Crystals that contain bromine and their calculated Poisson's ratio, mean nearest-neighbour distance and elastic constant C12

We have now completed LDA calculations in SIESTA for 7 crystals that contain bromine, and the table below gives the resulting Poisson's ratio, mean nearest-neighbour distance and elastic constant C12 for each of them.

```
crystal,structure,Poisson's ratio,mean nearest-neighbour distance (Å),C12 (GPa)
Zr2BrN2Cl,R3m,0.3024,2.34,86
CuBr,zinc blende,0.4201,2.40,58
Zn2AsBr,P3m1,0.3678,2.42,60
Li3BrCl2,I4/mmm,0.2110,2.48,21
Mg2PBr,R3m,0.3556,2.49,40
Mg2AsBr,R3m,0.3607,2.56,38
NaLiBr2,P4/mmm,0.2534,2.80,24
```

There is a general tendency for the mean nearest-neighbour distance to be smaller where the elastic constant C12 is higher, even if not every crystal follows it. The comparison between Mg2AsBr and Li3BrCl2 runs the other way. Although the elastic constant C12 of Mg2AsBr is higher, at 38 GPa against 21 GPa, its mean nearest-neighbour distance is larger, at 2.56 Å against 2.48 Å. The elastic constant C12 ranges from 21 GPa for Li3BrCl2 up to 86 GPa for Zr2BrN2Cl.